10 point defects in crystals that contain aluminium, density of states near the Fermi level, maximum shift of a host atom and defect formation energy. All values calculated with r2SCAN in the unnamed code.

| crystal | crystal structure | defect | DOS within 0.4 eV of the Fermi level (states/eV per atom) | max. shift of a host atom (Å) | defect formation energy (eV) |
|---|---|---|---|---|---|
| TiAlNi2 | Heusler | Ti vacancy, cell of 31 atoms | 0.733 | 0.048 | 2.893 |
| ThAlRh | P-62m | Rh vacancy (next to 6 Al and 3 Th), cell of 26 atoms | 0.653 | 0.078 | 3.556 |
| Ti3Al2Mo | P-3m1 | Al vacancy, cell of 53 atoms | 0.575 | 0.278 | 2.899 |
| AlNi | R-3m | Al vacancy, cell of 31 atoms | 0.521 | 0.061 | 1.309 |
| ThAl3 | P6_3/mmc | Th-on-Al antisite, cell of 24 atoms | 0.517 | 0.304 | 1.642 |
| CaAl2Ni3 | P6/mmm | Ca vacancy, cell of 35 atoms | 0.461 | 1.249 | 2.365 |
| TiAl6Mo | C2/m | Al vacancy (next to 8 Al, 1 Mo and 3 Ti), cell of 23 atoms | 0.373 | 0.160 | 2.436 |
| Al2CuAg | P2/m | Ag vacancy, cell of 31 atoms | 0.325 | 0.081 | 0.603 |
| Ca2Al3As3 | P4mm | Al vacancy (10-fold site), cell of 31 atoms | 0.296 | 0.711 | 0.174 |
| Al5Mo | R-3c | Al vacancy (next to 10 Al and 2 Mo), cell of 35 atoms | 0.198 | 0.222 | 0.892 |

The Ti vacancy in TiAlNi2 has the highest density of states near the Fermi level in the table (0.733 states/eV per atom), the Al vacancy in Al5Mo the lowest (0.198 states/eV per atom). In most cases, the higher the density of states near the Fermi level, the higher the defect formation energy.

The tendency does not hold for the Al vacancy in AlNi and the Al vacancy in TiAl6Mo. Although the density of states near the Fermi level of the Al vacancy in AlNi (0.521 states/eV per atom) is higher than that of the Al vacancy in TiAl6Mo (0.373 states/eV per atom), its defect formation energy (1.309 eV) is lower than that of the Al vacancy in TiAl6Mo (2.436 eV). The 3 crystals that contain nickel have a mean density of states near the Fermi level of 0.572 states/eV per atom, the others one of 0.420 states/eV per atom.

The defects are neutral. Energies refer to atoms exchanged with the pure elements.